## Crystals that contain germanium: longitudinal speed of sound, Young's modulus, Debye temperature and maximum zone-centre phonon frequency without LO shift

Listed here are longitudinal speed of sound, Young's modulus, Debye temperature and maximum zone-centre phonon frequency without LO shift for 15 crystals that contain germanium. They were obtained from calculations with MACE 0.3.16 at the MACE-MPA-0 level.

| crystal | structure | longitudinal speed of sound (km/s) | Young's modulus (GPa) | elastic Debye temperature (K) | max. phonon at Γ, no LO shift (cm⁻¹) |
|---|---|---|---|---|---|
| Sc2HfGeO7 | Cm | 6.1 | 115.0 | 409.8 | 888.09 |
| In2GeSnO7 | Cm | 5.2 | 108.4 | 371.5 | 843.90 |
| Hf2SiGeO8 | Cmm2 | 6.9 | 297.8 | 592.1 | 829.23 |
| PtIrSiGe | Pmn2_1 | 4.7 | 194.4 | 317.6 | 376.42 |
| Ni6Ru2Si3Ge | P3m1 | 5.4 | 84.1 | 278.8 | 346.01 |
| Ru5Si3Ge2 | P2/m | 6.8 | 273.7 | 469.1 | 342.29 |
| Ni2SiGe | Pmc2_1 | 5.8 | 174.5 | 437.9 | 341.79 |
| HfTiCo4Ge4 | Cmmm | 5.4 | 164.6 | 365.0 | 340.76 |
| Ni2SiGe | P2_1 | 5.4 | 122.2 | 356.9 | 338.89 |
| AlCoRuGe | P4mm | 6.4 | 251.9 | 481.1 | 330.76 |
| Co3NiGe2 | Pm | 5.7 | 195.6 | 419.6 | 283.33 |
| NiRuGe2 | P2_1 | 4.9 | 160.0 | 357.6 | 249.82 |
| HfNb3Ge4 | Pmmn | 5.0 | 132.0 | 301.5 | 241.17 |
| AlGe2Sn | Pmm2 | 4.0 | 54.6 | 227.6 | 205.91 |
| GeSn2Pb3 | Cm | 2.4 | 22.9 | 109.9 | 177.55 |

In this table the Young's modulus is highest for Hf2SiGeO8 and lowest for GeSn2Pb3, with values of 297.8 GPa and 22.9 GPa. The Debye temperature and the Young's modulus broadly rise together: a higher Debye temperature usually comes with a higher Young's modulus. The tendency does not hold for Sc2HfGeO7 compared with PtIrSiGe. With a higher Debye temperature (409.8 K, against 317.6 K for PtIrSiGe), Sc2HfGeO7 has a lower Young's modulus, 115.0 GPa against 194.4 GPa. The 3 crystals that contain tin have a mean Young's modulus of 62.0 GPa. For the others the mean is 180.5 GPa.